All 14 films that contain titanium in the table were calculated in VASP 6.6.1 with PBE, and the density of states near the Fermi level and surface energy given are the resulting values.

```
crystal           crystal structure    film  DOS within 0.2 eV of the Fermi level (states/eV per atom)  surface energy (J/m²)
Ti3WC4(11-20)                  R-3m   4.6 Å                                                      0.549                    3.4
ZrTiW2N2(010)                  Amm2   3.5 Å                                                      1.066                    2.4
TiNbSi4(010)                   Amm2   5.3 Å                                                      0.683                    1.9
Ti3CoPd2Ge3(010)               Amm2   5.7 Å                                                      0.970                    1.9
Ti4CN(100)                     C2/m   4.5 Å                                                      0.598                    1.8
TiTaSiGe(010)                    Cm   7.1 Å                                                      0.812                    1.7
TiMoSi2Ge2(100)                  C2   8.4 Å                                                      0.551                    1.5
Ti2SiGe3(100)                    C2   6.5 Å                                                      0.676                    1.4
HfTiN2(010)                    Pmmn   8.8 Å                                                      0.445                    1.4
Ti5CN4(010)                    Immm   8.5 Å                                                      0.390                    1.3
HfTiVN3(010)                   Imm2   8.7 Å                                                      0.579                    1.3
Ti2NbN3(100)                   C2/m  19.4 Å                                                      0.444                    1.2
TiRuO4(010)                    Cmmm  10.0 Å                                                      0.479                    0.6
TiNbO4(100)                    Cmmm   6.7 Å                                                      0.486                    0.5
```

In this set, Ti5CN4(010) has the lowest density of states near the Fermi level, at 0.390 states/eV per atom, and ZrTiW2N2(010) the highest density of states near the Fermi level, at 1.066 states/eV per atom. On the whole, crystals with a higher density of states near the Fermi level also have a higher surface energy, though the trend is not strict. This does not hold for TiTaSiGe(010) and Ti3WC4(11-20). The density of states near the Fermi level of TiTaSiGe(010) is higher (0.812 states/eV per atom against 0.549 states/eV per atom), but its surface energy of 1.7 J/m² is lower than the 3.4 J/m² of Ti3WC4(11-20). Another counter-example: although TiNbO4(100) has a higher density of states near the Fermi level than Ti5CN4(010) (0.486 states/eV per atom and 0.390 states/eV per atom respectively), its surface energy is lower, at 0.5 J/m² compared with 1.3 J/m². Ti3WC4(11-20) and TiMoSi2Ge2(100) have almost the same density of states near the Fermi level (0.549 states/eV per atom and 0.551 states/eV per atom), but their surface energy differs clearly: 3.4 J/m² against 1.5 J/m².